Values for effective electron mass and band gap of 6 crystals of two elements come from LAK calculations run in VASP 6.6.1. The crystal structures used here were relaxed with HSE06+D3 first. Mean atomic mass comes straight from the formula, not from the calculations.

```
crystal	electron mass (mₑ)	mean atomic mass (u)	band gap (eV)
CO2 (Pa-3)	0.679	14.7	7.096
CO2 (rutile)	0.675	14.7	6.840
Se2C (rutile)	1.249	56.7	2.584
NiO2 (CdI2 type)	0.876	30.2	1.648
MoSe2 (R3m)	0.583	84.6	1.130
MoSe2 (P6_3/mmc)	0.555	84.6	1.100
```

The largest band gap belongs to CO2 (Pa-3) (7.096 eV) and the smallest to MoSe2 (P6_3/mmc) (1.100 eV). The band gap and the mean atomic mass tend to move in opposite directions: larger band gap, lower mean atomic mass.

Compare Se2C and NiO2: the band gap of Se2C is larger (2.584 eV against 1.648 eV), while its mean atomic mass is higher (56.7 u against 30.2 u). The band gap averages 5.507 eV over the 3 crystals that contain carbon and 1.293 eV over the rest.